Using HSE06 as implemented in VASP 6.6.1, we computed the net spin moment per atom and band gap of 9 crystals that contain manganese. The table below summarizes these values. The calculations start from structures that had already been relaxed with r2SCAN.

```
crystal,structure,net moment per atom (μB),band gap (eV)
SrMnSn,P4/nmm,0.00,0.2
MnCdO3,I4/mcm,0.60,0.7
Th2MnN3,Immm,0.00,0.0
Cs2MnTe2,Ibam,1.00,2.7
MnSeO4,Cmcm,0.83,2.8
TiMnO3,R3c,1.00,2.8
MnCdSe2,Cm,0.00,2.1
Cs3MnBr5,I4/mcm,0.56,4.9
KLiMnCl6,P312,0.33,2.4
```

The mean net spin moment per atom is 0.81 μB among the 3 crystals that contain oxygen and 0.32 μB among the rest. The net spin moment per atom and the band gap largely move together, so a larger net spin moment per atom mostly comes with a larger band gap. Compare Cs2MnTe2 with Cs3MnBr5. The net spin moment per atom is larger for Cs2MnTe2 (1.00 μB against 0.56 μB), but the band gap of Cs2MnTe2 is smaller (2.7 eV against 4.9 eV). Another case that runs against the trend involves MnCdO3 and KLiMnCl6. Although the net spin moment per atom of MnCdO3 is larger (0.60 μB versus 0.33 μB), its band gap (0.7 eV) is smaller than that of KLiMnCl6 (2.4 eV).